## Worked example on crystals that contain oxygen: elastic constant C44, bulk modulus, Debye temperature and density

The values in the table were not taken from experiment but calculated with PBEsol in VASP 6.6.1: they gave the elastic constant C44, bulk modulus, Debye temperature and density of 8 crystals that contain oxygen. The calculations said nothing about whether every one of these crystals can be synthesised. Some are known only as predictions.

```
crystal	C44 (GPa)	bulk modulus (GPa)	elastic Debye temperature (K)	density (g/cm³)
Cd2SeO (P-4m2)	14	69.4	180	6.29
CaZn3O4 (R-3m)	56	163.5	479	5.88
ZrHfSiGeO8 (I-4m2)	95	218.3	588	6.10
Ca3ZnO4 (Pm-3m)	76	125.0	625	4.08
Zn2Al3InO8 (R-3m)	78	181.5	635	5.25
AlGaO3 (R-3)	100	230.4	749	5.26
SrTiAl2O6 (P4/mmm)	119	198.2	794	4.83
SO3 (R-3c)	287	184.3	1150	4.28
```

- At one end of the range stood SO3, with a Debye temperature of 1150 K, the highest Debye temperature in the table. At the other end stood Cd2SeO, with 180 K.
- Crystals with a higher elastic constant C44 mostly had a higher Debye temperature as well, though the tendency was not strict.
- One exception was ZrHfSiGeO8. Its elastic constant C44 of 95 GPa was higher than the 76 GPa of Ca3ZnO4, but its Debye temperature of 588 K was lower than the 625 K of Ca3ZnO4.